## The net spin moment per atom, density and mean nearest-neighbour distance of crystals of three elements

This table gives calculated net spin moment per atom, density and mean nearest-neighbour distance for 6 crystals of three elements. The method is r2SCAN-L, and the program is VASP 6.6.1. Mean atomic masses are given by the formula of each crystal and are not results of the calculations.

| crystal | structure | net moment per atom (μB) | mean atomic mass (u) | density (g/cm³) | mean nearest-neighbour distance (Å) |
|---|---|---|---|---|---|
| Hf3VCo4 | Im-3m | 0.648 | 102.77 | 11.4 | 2.69 |
| HfVCo2 | P4/mmm | 0.795 | 86.82 | 10.3 | 2.63 |
| HfV3Co4 | Im-3m | 0.900 | 70.88 | 9.0 | 2.57 |
| CrCo2Ge | Heusler | 1.000 | 60.62 | 8.7 | 2.47 |
| Co6PdRu | Pmm2 | 1.359 | 70.14 | 9.8 | 2.46 |
| Co6NiPd | Pmm2 | 1.406 | 64.84 | 9.5 | 2.46 |

Crystals with a larger mean nearest-neighbour distance mostly have a smaller net spin moment per atom.